For 10 crystals of space group Pmm2, the formation energies were obtained from rVV10 calculations carried out with Quantum ESPRESSO, and the results are collected in the following table. Mean atomic masses are fixed by the chemical formula and therefore require no calculation.

```
crystal    mean atomic mass (u)  formation energy (eV/atom)
AlGaB2Sb4                    76                        0.68
AlGaB2As4                    52                        0.38
AlGaB2P4                     30                        0.10
AlB3As2N2                    30                        0.08
AlB3P2N2                     19                        0.04
Mo3SnTe8                    119                        0.00
TlSbTeSe                    133                       -0.14
TlSbTeS                     121                       -0.15
Al2B2AsN3                    24                       -0.44
AlGaB2N4                     22                       -0.69
```

The formation energy is highest for AlGaB2Sb4, with 0.68 eV/atom, and lowest for AlGaB2N4, with -0.69 eV/atom. The values of the mean atomic mass and the formation energy vary independently of each other in this table, as far as can be seen. Descending one group of the periodic table, as in AlGaB2N4 -0.69 eV/atom, AlGaB2P4 0.10 eV/atom, AlGaB2As4 0.38 eV/atom, AlGaB2Sb4 0.68 eV/atom, the formation energy rises steadily. The 4 crystals that contain nitrogen have a mean formation energy of -0.25 eV/atom, compared with 0.15 eV/atom for the others.